### Elastic constant C12 and Debye temperature across elemental crystals

Below you'll find elastic constant C12 and Debye temperature for 10 elemental crystals. These are calculated values. I used UPET with PET-OMat-S.

| crystal | C12 (GPa) | elastic Debye temperature (K) |
|---|---|---|
| Rh (fcc) | 170.75 | 467.87 |
| C (diamond) | 136.34 | 2159.90 |
| Mg (R-3m) | 19.06 | 367.76 |
| Ag (fcc) | 79.89 | 189.93 |
| Ca (fcc) | 14.31 | 219.91 |
| Gd (hcp) | 14.71 | 169.07 |
| Si (diamond) | 56.27 | 615.78 |
| Ni (fcc) | 168.23 | 483.24 |
| As (Pm-3m) | 29.63 | 279.06 |
| La (fcc) | 16.83 | 132.24 |

Debye temperature and elastic constant C12 tend to go together. Where the Debye temperature is higher, the elastic constant C12 is usually higher too. Mg and Ag go against this. Mg has the higher Debye temperature of the two (367.76 K against 189.93 K), but its elastic constant C12 is lower: 19.06 GPa against 79.89 GPa. The elastic constant C12 ranges from 14.31 GPa for Ca to 170.75 GPa for Rh.